For 9 phosphorus-doped crystals, the following table gives the distance to the site's neighbours and change in volume per atom as calculated with PBEsol in Quantum ESPRESSO 7.5.

```
crystal      crystal structure                                                               defect  mean distance to neighbours (Å)  change in volume (%)
Co9S8                    Fm-3m                                            P-doped, cell of 34 atoms                             2.21                 −0.07
ZrN                  rock salt                                            P-doped, cell of 32 atoms                             2.43                  3.26
Mg2Zn2Se3S                P3m1                                            P-doped, cell of 32 atoms                             2.44                  0.42
Zr2N                  P4_2/mnm                                            P-doped, cell of 24 atoms                             2.45                  4.16
VO2                       Pnma                                            P-doped, cell of 24 atoms                             2.22                 −3.99
Si4SnC5                   P3m1                                            P-doped, cell of 40 atoms                             2.19                  2.85
Zn2Cd4Se3S3               P3m1                                            P-doped, cell of 36 atoms                             2.47                 −0.13
InN                  rock salt                                            P-doped, cell of 32 atoms                             2.50                  3.89
Cd2TeSe                    R3m  P-doped, −2.4% biaxial strain in the (0001) plane, cell of 28 atoms                             2.48                 −1.19
```

The distance to the site's neighbours is largest for P-doped InN, at 2.50 Å, and smallest for P-doped Si4SnC5, at 2.19 Å. Comparing the change in volume per atom with the distance to the site's neighbours, we see no consistent pattern in this table. Splitting the table, we find a mean distance to the site's neighbours of 2.46 Å for the 3 crystals that contain selenium and of 2.33 Å for the rest.